# Crystals that contain yttrium: volume per atom and formation energy

Here are 10 crystals that contain yttrium with their volume per atom and formation energy. These values come from r2SCAN+D3(BJ)-ATM calculations run in the unnamed plane-wave code.

```
crystal	structure	volume per atom (Å³)	formation energy (eV/atom)
YAlO3	R-3c	10.03	-3.67
La3YAl4O12	Im-3m	10.57	-3.64
YScNb2O8	P2	11.83	-3.41
YTaO4	C2/c	12.18	-3.59
Y2TaNbO8	C2	12.20	-3.54
YSc2N3	Cmcm	12.45	-2.11
YScInN3	Imm2	12.82	-1.37
Y2InCu3O6	C2/m	14.70	-2.16
YAuO2	R-3m	16.38	-2.47
LuYCl6	C2	29.64	-2.65
```

There is a general tendency for the formation energy to be higher when the volume per atom is larger, but it is a tendency, not a strict rule. LuYCl6 and YSc2N3 go against the trend. The volume per atom is larger for LuYCl6 (29.64 Å³ versus 12.45 Å³), but the formation energy of LuYCl6 (-2.65 eV/atom) is lower than that of YSc2N3 (-2.11 eV/atom).

Of all the entries, YAlO3 has the smallest volume per atom (10.03 Å³), while LuYCl6 has the largest (29.64 Å³). Averaged over the 7 crystals that contain oxygen, the volume per atom comes to 12.56 Å³, compared with 18.30 Å³ for the remaining ones.